**Shear modulus, bulk modulus and birefringence of crystals that contain magnesium**

Here we consider 8 crystals that contain magnesium and report their shear modulus, bulk modulus and birefringence, which were calculated at the LDA level with Quantum ESPRESSO 7.5.

| crystal | structure | shear modulus (GPa) | bulk modulus (GPa) | birefringence, extraordinary less ordinary index |
|---|---|---|---|---|
| MgO | rock salt | 136.6 | 172.91 | 0.000 |
| MgS | rock salt | 58.4 | 83.26 | 0.000 |
| MgGeN2 | I-42d | 82.7 | 165.43 | 0.082 |
| Mg2SiGeO6 | R3 | 118.4 | 201.75 | −0.072 |
| MgSe | zinc blende | 15.6 | 51.13 | 0.000 |
| MgSe | rock salt | 47.3 | 69.43 | 0.000 |
| Mg2TiSiO6 | R3 | 107.8 | 198.39 | −0.184 |
| MgBe2N2 | P-3m1 | 185.1 | 204.71 | 0.074 |

Among these crystals, MgGeN2 has the highest birefringence, at 0.082, while Mg2TiSiO6 has the lowest, at -0.184. The birefringence does not follow the bulk modulus in any recognizable way across these crystals.